## Work function and density of states near the Fermi level calculated for sheets that contain selenium

Calculated values of work function and density of states near the Fermi level are given below for 6 sheets that contain selenium. All were obtained with PBE using Quantum ESPRESSO. The crystal structures were relaxed beforehand with PBE+D3(BJ).

| crystal | form | work function (eV) | DOS within 0.2 eV of the Fermi level (states/eV per atom) |
|---|---|---|---|
| TaSe2 | single layer | 5.345 | 0.8 |
| NbSe2 | 2 layers | 4.984 | 0.6 |
| GeSe2 | parallel, Se over a deeper Se | 5.534 | 0.3 |
| NbSbSe4 | 2 layers | 5.275 | 0.2 |
| PtSe2 | 5 layers | 4.781 | 0.2 |
| HfSnSe4 | 3 layers | 5.815 | 0.2 |

For these crystals, the work function cannot be judged from the density of states near the Fermi level, as no clear trend is seen.